## Computed values of density and band gap, crystals of two elements

Listed below are the density and band gap of 20 crystals of two elements, as calculated with r2SCAN+D3(BJ)-ATM in the unnamed plane-wave code. The mean atomic mass is taken from the formula of each crystal rather than from the calculations.

```json
[
  {"crystal": "BP (zinc blende)", "mean atomic mass (u)": 20.9, "density (g/cm³)": 3.00, "band gap (eV)": 1.40},
  {"crystal": "Ti4O5 (I4/m)", "mean atomic mass (u)": 30.2, "density (g/cm³)": 5.04, "band gap (eV)": 0.00},
  {"crystal": "ZrO2 (Pca2_1)", "mean atomic mass (u)": 41.1, "density (g/cm³)": 6.02, "band gap (eV)": 4.41},
  {"crystal": "NbCl5 (P2_1/c)", "mean atomic mass (u)": 45.0, "density (g/cm³)": 2.53, "band gap (eV)": 2.42},
  {"crystal": "Y2O3 (R-3c)", "mean atomic mass (u)": 45.2, "density (g/cm³)": 5.18, "band gap (eV)": 5.06},
  {"crystal": "NaBr (rock salt)", "mean atomic mass (u)": 51.4, "density (g/cm³)": 3.32, "band gap (eV)": 5.06},
  {"crystal": "In2O3 (Pbca)", "mean atomic mass (u)": 55.5, "density (g/cm³)": 7.40, "band gap (eV)": 1.74},
  {"crystal": "V3Ge (Pm-3n)", "mean atomic mass (u)": 56.4, "density (g/cm³)": 7.12, "band gap (eV)": 0.00},
  {"crystal": "La2O3 (P-3m1)", "mean atomic mass (u)": 65.2, "density (g/cm³)": 6.64, "band gap (eV)": 4.23},
  {"crystal": "InS (Pnnm)", "mean atomic mass (u)": 73.4, "density (g/cm³)": 5.08, "band gap (eV)": 1.60},
  {"crystal": "IrO2 (Pa-3)", "mean atomic mass (u)": 74.7, "density (g/cm³)": 12.86, "band gap (eV)": 0.00},
  {"crystal": "SrGa2 (P6/mmm)", "mean atomic mass (u)": 75.7, "density (g/cm³)": 4.96, "band gap (eV)": 0.00},
  {"crystal": "WS2 (R3m)", "mean atomic mass (u)": 82.7, "density (g/cm³)": 7.54, "band gap (eV)": 1.20},
  {"crystal": "WS2 (P6_3/mmc)", "mean atomic mass (u)": 82.7, "density (g/cm³)": 7.54, "band gap (eV)": 1.17},
  {"crystal": "AlPd7 (Fm-3m)", "mean atomic mass (u)": 96.5, "density (g/cm³)": 10.99, "band gap (eV)": 0.00},
  {"crystal": "InSe (P6_3/mmc)", "mean atomic mass (u)": 96.9, "density (g/cm³)": 5.39, "band gap (eV)": 0.88},
  {"crystal": "InSe (R3m)", "mean atomic mass (u)": 96.9, "density (g/cm³)": 5.41, "band gap (eV)": 0.84},
  {"crystal": "Pt2Ge (I4/mmm)", "mean atomic mass (u)": 154.3, "density (g/cm³)": 15.55, "band gap (eV)": 0.00},
  {"crystal": "HgTe (zinc blende)", "mean atomic mass (u)": 164.1, "density (g/cm³)": 7.79, "band gap (eV)": 0.00},
  {"crystal": "Ta5Te2 (I4/mmm)", "mean atomic mass (u)": 165.7, "density (g/cm³)": 13.00, "band gap (eV)": 0.00}
]
```

Of all crystals here, NbCl5 comes out with the lowest density, 2.53 g/cm³. At the other end is Pt2Ge, with 15.55 g/cm³. In most cases, the crystal with the higher mean atomic mass also has the higher density. An exception: SrGa2 has a mean atomic mass of 75.7 u and ZrO2 one of 41.1 u, so the mean atomic mass of SrGa2 is higher. Even so, the density of SrGa2 (4.96 g/cm³) is lower than that of ZrO2 (6.02 g/cm³). SrGa2 is less dense than ZrO2 even though its atoms are heavier. This comes down to volume per atom alone, with 25.331 Å³ for SrGa2 against 11.326 Å³ for ZrO2. Likewise, InSe (P6_3/mmc) does not follow the tendency when set beside IrO2. Its mean atomic mass (96.9 u) is higher than that of IrO2 (74.7 u), while its density (5.39 g/cm³) is lower than that of IrO2 (12.86 g/cm³). For InSe (P6_3/mmc) the atoms are heavier than for IrO2, yet the density is lower. The volume per atom explains this: 29.866 Å³ for InSe (P6_3/mmc) against 9.650 Å³ for IrO2. Density is mass over volume per atom, so the larger volume wins.